## Results for crystals that contain vanadium: net spin moments per atom

Below are the net spin moments per atom of 13 crystals that contain vanadium. They were calculated with FLEUR MaX-R8.1, using LDA (VWN). The geometries had been relaxed with a different method, PBEsol, prior to these calculations. The mean atomic mass was not a result of the calculations. It followed directly from the formula.

| crystal | mean atomic mass (u) | net moment per atom (μB) |
|---|---|---|
| TiVCo4Sn2 (P4/nmm) | 71.50 | 0.537 |
| Nb2VWO8 (Pmmm) | 45.72 | 0.192 |
| VCoAs2 (Pmn2_1) | 64.93 | 0.362 |
| VW2N3 (Immm) | 76.77 | 0.000 |
| HfVS4 (P2_1/m) | 59.61 | 0.167 |
| Ti2VPt (Heusler) | 85.44 | 0.000 |
| DyVO4 (I4_1/amd) | 46.24 | 0.833 |
| VFeAs2 (Pmn2_1) | 64.16 | 0.501 |
| TiVCo4Sn2 (P4/mmm) | 71.50 | 0.532 |
| V3Ga (Pm-3n) | 55.64 | 0.000 |
| V2FeSi (Heusler) | 46.45 | 0.427 |
| NaMg14V (P-6m2) | 25.89 | 0.191 |
| VAgTe2 (R-3m) | 103.50 | 0.515 |

In these results, mean atomic mass and net spin moment per atom did not appear to be related in any clear way. Although DyVO4 and V2FeSi were nearly matched in mean atomic mass (46.24 u against 46.45 u), the net spin moment per atom came out at 0.833 μB for DyVO4 and 0.427 μB for V2FeSi.